# Computed maximum gap near the Fermi level, change in volume per atom and distance to the site's neighbours of aluminium-doped crystals

We compute the maximum gap near the Fermi level, change in volume per atom and distance to the site's neighbours of 10 aluminium-doped crystals with r2SCAN, using the unnamed code, and collect the results in the table.

<table>
<tr><th>crystal</th><th>crystal structure</th><th>defect</th><th>max. gap near the Fermi level (eV)</th><th>change in volume (%)</th><th>mean distance to neighbours (Å)</th></tr>
<tr><td>Zn5CdO6</td><td>P3m1</td><td>Al-doped, cell of 48 atoms</td><td>0.3</td><td>-0.209</td><td>1.8020</td></tr>
<tr><td>Si4Sn</td><td>R3m</td><td>Al-doped, cell of 40 atoms</td><td>0.3</td><td>0.430</td><td>2.4473</td></tr>
<tr><td>Si15Ge</td><td>Cm</td><td>Al-doped, cell of 48 atoms</td><td>0.4</td><td>0.543</td><td>2.4580</td></tr>
<tr><td>BeCdGe2As4</td><td>I-4</td><td>Al-doped, cell of 40 atoms</td><td>0.6</td><td>-0.195</td><td>2.4690</td></tr>
<tr><td>Zn2CdTe3</td><td>P6_3mc</td><td>Al-doped, cell of 36 atoms</td><td>1.1</td><td>1.144</td><td>2.7093</td></tr>
<tr><td>ZrSiC2</td><td>R3m</td><td>Al-doped, cell of 28 atoms</td><td>1.4</td><td>1.032</td><td>2.1162</td></tr>
<tr><td>ZnTe</td><td>zinc blende</td><td>Al-doped, cell of 32 atoms</td><td>1.7</td><td>1.296</td><td>2.6889</td></tr>
<tr><td>HfPbO3</td><td>R3c</td><td>Al-doped, cell of 30 atoms</td><td>2.1</td><td>-4.846</td><td>2.0071</td></tr>
<tr><td>MgZnO2</td><td>Cmmm</td><td>Al-doped, +1.6% biaxial strain in the (001) plane, cell of 32 atoms</td><td>2.4</td><td>-0.038</td><td>1.8047</td></tr>
<tr><td>ZnF2</td><td>rutile</td><td>Al-doped, cell of 48 atoms</td><td>4.2</td><td>0.250</td><td>1.8307</td></tr>
</table>

In this table, the maximum gap near the Fermi level and the distance to the site's neighbours show no clear relation.